For 9 crystals that contain tellurium, the table gives the density of states near the Fermi level and maximum atomic spin moment as obtained from LDA calculations carried out with GPAW with local orbitals. The atomic positions and cell shapes had already been relaxed with rev-vdW-DF2 before the present calculations. The column with the mean atomic mass is taken from the formula of each crystal rather than computed.

```
crystal      structure  mean atomic mass (u)  DOS within 0.2 eV of the Fermi level (states/eV per atom)  max. spin moment of an atom (μB)
V2Ge2Te5         P-3m1                 98.35                                                        0.9                             1.921
ReTe2        CdI2 type                147.14                                                        0.9                             0.800
TaFeTe4          P-6m2                124.53                                                        0.8                             1.634
NbReTe4           P3m1                131.59                                                        0.8                             0.667
HfReTe4           P3m1                145.85                                                        0.7                             0.750
HfVTe2S2          P2/m                 91.46                                                        0.7                             1.076
Mo2GePbTe6          R3                123.73                                                        0.5                             1.678
VGe2SbTe5         P3m1                106.22                                                        0.5                             1.986
Mn2Ge2TeSe3         Pm                 77.46                                                        0.2                             4.192
```

There is a general tendency in the table for the maximum atomic spin moment to be smaller when the mean atomic mass is higher. The trend does not hold for ReTe2 and NbReTe4. With 147.14 u, ReTe2 has the higher mean atomic mass (against 131.59 u for NbReTe4), but its maximum atomic spin moment is larger: 0.800 μB against 0.667 μB.